Using Quantum ESPRESSO at the PBE level, I obtained the gap between filled and empty levels and defect formation energy for 12 point defects in crystals that contain caesium, as tabulated below.

| crystal | crystal structure | defect | gap between filled and empty levels (eV) | defect formation energy (eV) |
|---|---|---|---|---|
| CsRbGeF6 | F-43m | Cs-on-Rb antisite, cell of 36 atoms | 6.00 | -0.10 |
| Cs3RbCl4 | Cmmm | Cs-on-Rb antisite, cell of 32 atoms | 5.02 | -0.09 |
| CsK3Cl4 | Pm-3m | K-on-Cs antisite, cell of 32 atoms | 4.63 | -0.26 |
| Cs4I3Br | Im-3m | I-on-Br antisite, cell of 32 atoms | 3.77 | 0.34 |
| CsInWMoO8 | P3m1 | O vacancy (site 4 of 4), cell of 35 atoms | 2.47 | 4.15 |
| Cs4CdHgTe2 | R-3m | Cd-on-Hg antisite, −2% biaxial strain in the (0001) plane, cell of 32 atoms | 1.60 | 0.58 |
| Cs3Sb2Br9 | P-3m1 | H interstitial, cell of 29 atoms | 0.37 | 1.44 |
| Cs2SnCl6 | Fm-3m | H interstitial, cell of 37 atoms | 0.00 | 1.02 |
| Cs2AgSbCl6 | Fm-3m | Cs interstitial, cell of 31 atoms | 0.00 | 0.14 |
| Cs2SrV4O12 | P4/mmm | Cs vacancy, cell of 37 atoms | 0.00 | 5.04 |
| CsRbClF | P4mm | F vacancy, cell of 31 atoms | 0.00 | 5.58 |
| CsBr | I4/mmm | Cs vacancy, −1.5% biaxial strain in the (001) plane, cell of 31 atoms | 0.00 | 0.95 |

As a rule, though not without exceptions, the crystals with a higher defect formation energy are those whose gap between filled and empty levels is smaller. An exception is found for the O vacancy in CsInWMoO8 and the Cs interstitial in Cs2AgSbCl6: the defect formation energy of the O vacancy in CsInWMoO8 is higher (4.15 eV against 0.14 eV), yet its gap between filled and empty levels is larger (2.47 eV against 0.00 eV). The mean gap between filled and empty levels is 3.67 eV for the 3 crystals that contain rubidium and 1.43 eV for those that do not.